**Crystals of four elements: computed Young's modulus, elastic constant C12, formation energy and volume per atom**

The table lists Young's modulus, elastic constant C12, formation energy and volume per atom for 9 crystals of four elements, calculated at the PET-OMat-S level with UPET 0.3.1.

```
crystal             Young's modulus (GPa)  C12 (GPa)  formation energy (eV/atom)  volume per atom (Å³)
Hg8Te3SeS4 (P3m1)                    34.3      33.23                       -0.12                  31.1
Y2InPdSn4 (P4/mmm)                   51.6      65.87                       -0.56                  24.1
ZrHf4Ta5Si6 (P3)                    195.2     124.23                       -0.61                  17.4
Si2GeSn2Pb (P3m1)                    69.4      27.46                        0.21                  29.7
CeFeCoGe2 (I-4m2)                   167.9      86.20                       -0.53                  16.5
Al2GaInSb4 (P-4m2)                   61.2      16.97                       -0.13                  31.7
Ba2CuAuAs2 (P-6m2)                   72.5      36.35                       -0.82                  27.2
ZrInFeAu (P4mm)                      88.2      85.47                       -0.21                  18.7
Al2Ga3Sb2As3 (R3m)                   81.0      31.98                       -0.25                  26.3
```

In general, the volume per atom is smaller where the elastic constant C12 is higher. The tendency does not hold for Hg8Te3SeS4 and Si2GeSn2Pb. With a higher elastic constant C12 (33.23 GPa against 27.46 GPa), Hg8Te3SeS4 still has a larger volume per atom (31.1 Å³ against 29.7 Å³).

These results do not tell whether each crystal can be prepared, and some of the structures exist only on paper.